**Computed minimum direct gap, electron affinity and ionisation energy for sheets that contain bismuth**

The minimum direct gap, electron affinity and ionisation energy of 8 sheets that contain bismuth were calculated with PBE0@PBE in GPAW 26.7.0, and the results are collected in the following table. Prior to these calculations, all structures were relaxed with PBE+D3(BJ).

<table>
<tr><th>crystal</th><th>form</th><th>minimum direct gap (eV)</th><th>electron affinity (eV)</th><th>ionisation energy (eV)</th></tr>
<tr><td>LiBiCl4</td><td>2 layers</td><td>4.8</td><td>3.963</td><td>8.49</td></tr>
<tr><td>LiBiBr2Cl2</td><td>5 layers</td><td>4.5</td><td>3.583</td><td>7.74</td></tr>
<tr><td>Bi2Te2S</td><td>single layer</td><td>2.4</td><td>3.994</td><td>6.13</td></tr>
<tr><td>Bi5SbTe9</td><td>single layer</td><td>2.2</td><td>3.827</td><td>5.85</td></tr>
<tr><td>Bi2TeSe2</td><td>parallel, Se over Bi</td><td>1.9</td><td>4.265</td><td>6.14</td></tr>
<tr><td>Bi4Te2Se3S</td><td>2 layers</td><td>1.3</td><td>4.477</td><td>5.68</td></tr>
<tr><td>Bi2Te3</td><td>3 layers</td><td>1.2</td><td>4.090</td><td>5.28</td></tr>
<tr><td>Bi2Te2Se</td><td>3 layers</td><td>1.0</td><td>4.366</td><td>5.38</td></tr>
</table>

Among these crystals, LiBiCl4 has the highest ionisation energy (8.49 eV) and Bi2Te3 the lowest ionisation energy (5.28 eV). Minimum direct gap and ionisation energy are positively correlated in this set: crystals whose minimum direct gap is larger mostly have a higher ionisation energy. This does not apply to every pair. Bi2Te2S has a larger minimum direct gap than Bi2TeSe2 (2.4 eV and 1.9 eV) and nevertheless a lower ionisation energy (6.13 eV and 6.14 eV).